## Table of Poisson's ratio, effective electron mass and Young's modulus for crystals that contain zirconium

The table lists the Poisson's ratio, effective electron mass and Young's modulus of 7 crystals that contain zirconium, calculated with rev-vdW-DF2 in VASP.

```
crystal           Poisson's ratio  electron mass (mₑ)  Young's modulus (GPa)
ZrPt2S6 (P-31m)             0.371                 0.9                     27
Zr2PtS6 (P-31m)             0.323                 1.0                     35
ZrS2 (P6_3mc)               0.253                 0.7                     54
ZrHfS4 (P3m1)               0.249                 0.7                     56
ZrSeS (P3m1)                0.216                 0.5                     60
ZrSeS (P2/m)                0.217                 0.4                     60
ZrS2 (CdI2 type)            0.216                 0.6                     64
```

Where the Young's modulus is higher, the effective electron mass is usually smaller. ZrS2 (CdI2 type) has a higher Young's modulus than ZrSeS (P2/m), 64 GPa against 60 GPa, but a larger effective electron mass, 0.6 mₑ against 0.4 mₑ. This runs against the trend. Zr2PtS6 marks the upper end of the effective electron mass range with 1.0 mₑ, and ZrSeS (P2/m) the lower end with 0.4 mₑ.